**Computed maximum zone-centre phonon frequency without LO shift and formation energy of crystals of space group R3m**

For 18 crystals of space group R3m I ran PBE calculations in Quantum ESPRESSO 7.5. The table gives the resulting maximum zone-centre phonon frequency without LO shift and formation energy. The mean atomic mass is not computed. I derived it from the formula.

| crystal | mean atomic mass (u) | max. phonon at Γ, no LO shift (cm⁻¹) | formation energy (eV/atom) |
|---|---|---|---|
| MoSiC2 | 37.01 | 764.47 | 0.255 |
| InBSbP | 69.59 | 664.24 | 0.115 |
| ZnGeN2 | 41.51 | 745.05 | 0.000 |
| MgRuN2 | 38.35 | 716.31 | −0.004 |
| TiSiC2 | 24.99 | 739.97 | −0.117 |
| GaAlSb2 | 85.06 | 307.55 | −0.169 |
| Ga2AsP | 61.34 | 338.41 | −0.380 |
| K4BeAsP | 38.76 | 805.43 | −0.406 |
| GaAlAs2 | 61.64 | 349.41 | −0.416 |
| CdPbTeSe | 131.55 | 124.14 | −0.416 |
| GaAlP2 | 39.66 | 427.54 | −0.531 |
| MgSiN2 | 20.10 | 1031.32 | −0.820 |
| GaAlN2 | 31.18 | 692.00 | −0.904 |
| Na3SI | 45.59 | 303.71 | −1.158 |
| CsKICl | 83.59 | 109.59 | −1.804 |
| LiNbO3 | 29.57 | 692.67 | −2.483 |
| BaTiO3 | 46.64 | 542.08 | −3.101 |
| Ca2ClF3 | 28.77 | 358.38 | −3.558 |

The maximum zone-centre phonon frequency without LO shift and the mean atomic mass tend to move in opposite directions here. Compare ZnGeN2 and Ca2ClF3. The maximum zone-centre phonon frequency without LO shift of ZnGeN2 is higher (745.05 cm⁻¹ against 358.38 cm⁻¹), but its mean atomic mass, 41.51 u, is higher than that of Ca2ClF3, 28.77 u.